### Calculated change in volume per atom and substitution energy of point defects in crystals that contain phosphorus

The table lists change in volume per atom and substitution energy for 8 point defects in crystals that contain phosphorus. All values were obtained from PBE calculations in GPAW.

| crystal | crystal structure | defect | change in volume (%) | substitution energy (eV) |
|---|---|---|---|---|
| CaCuP | P6_3/mmc | Pb-doped, cell of 24 atoms | 5.79 | 2.654 |
| Al4AsP3 | P-4m2 | Se-doped, +1.5% biaxial strain in the (001) plane, cell of 32 atoms | -0.20 | 0.591 |
| AlP | Imm2 | Ge-doped, +0.8% biaxial strain in the (110) plane, cell of 32 atoms | 0.53 | 2.465 |
| K2NaInP2 | C2/c | Pb-doped, cell of 24 atoms | 1.99 | 1.127 |
| AlInP2 | R3m | Zn-doped, cell of 28 atoms | -1.97 | 0.535 |
| KZnP | P6_3/mmc | In-doped, −1% biaxial strain in the (0001) plane, cell of 24 atoms | 1.69 | 1.413 |
| BPO4 | I-4 | Ge-doped, cell of 30 atoms | 9.64 | 4.349 |
| InBP2 | P-4m2 | Sn-doped, cell of 32 atoms | 0.10 | 0.964 |

Where the change in volume per atom is larger, the substitution energy is usually higher too. For Pb-doped K2NaInP2 and Ge-doped AlP, the trend is reversed: 1.99 % against 0.53 % in change in volume per atom, but 1.127 eV against 2.465 eV in substitution energy, so the substitution energy of Pb-doped K2NaInP2 is lower. On average, change in volume per atom is -0.55 % for the 3 crystals that contain aluminium and 3.84 % for the rest.

All defects are neutral, and their energies refer to atoms exchanged with the pure elements.